## Calculated minimum direct gap, density and lattice parameter a of crystals of space group P3m1 that contain nitrogen

For 9 crystals of space group P3m1 that contain nitrogen, the table reports minimum direct gap, density and lattice parameter a as obtained from calculations with optB88-vdW. These calculations were carried out in CP2K. The mean atomic mass requires no calculation beyond the formula of each crystal.

```
crystal	mean atomic mass (u)	minimum direct gap (eV)	density (g/cm³)	a (Å)
CuBiNF	76.4	0.7	7.153	3.458
YAlInN3	45.5	1.9	6.189	3.271
InAlN2	42.5	0.9	5.284	3.337
InBN2	38.4	0.7	5.862	3.096
Sc2AlInN4	36.0	1.9	4.291	3.441
Al3Ga2InN6	34.9	1.2	4.866	3.225
YScAlN3	33.8	1.5	4.864	3.206
GaBN2	27.1	3.1	5.078	2.912
ScAlN2	25.0	3.2	3.332	3.324
```

Where the mean atomic mass is higher, the minimum direct gap is usually smaller. One exception concerns YAlInN3 and Al3Ga2InN6. Of the two, YAlInN3 has the higher mean atomic mass, at 45.5 u compared with 34.9 u. Its minimum direct gap of 1.9 eV is nevertheless larger than the 1.2 eV found for Al3Ga2InN6.